Calculated band gaps for crystals of space group R-3m that contain selenium

We calculated the band gaps of 7 crystals of space group R-3m that contain selenium with MS2, using VASP. The table collects the results. All structures were first relaxed with r2SCAN. The calculations here then started from them. Mean atomic mass is given for reference. It is determined by the formula, not computed.

```json
[
  {"crystal": "Pb5Te2Se3", "mean atomic mass (u)": 152.8, "band gap (eV)": 0.61},
  {"crystal": "Pb2SeS", "mean atomic mass (u)": 131.4, "band gap (eV)": 0.49},
  {"crystal": "Sn5Te2Se3", "mean atomic mass (u)": 108.6, "band gap (eV)": 0.00},
  {"crystal": "Cd5Te2Se3", "mean atomic mass (u)": 105.4, "band gap (eV)": 0.00},
  {"crystal": "LaCuSe2", "mean atomic mass (u)": 90.1, "band gap (eV)": 2.14},
  {"crystal": "Ge5Te2Se3", "mean atomic mass (u)": 85.5, "band gap (eV)": 0.22},
  {"crystal": "GaCuSe2", "mean atomic mass (u)": 72.8, "band gap (eV)": 0.34}
]
```

Knowing the band gap of a crystal in this table tells us little about its mean atomic mass. The band gap does not change monotonically down the group: Ge5Te2Se3 0.22 eV, Sn5Te2Se3 0.00 eV, Pb5Te2Se3 0.61 eV. Split the table: 4 crystals contain tellurium. Their mean band gap is 0.21 eV, against 0.99 eV for the rest.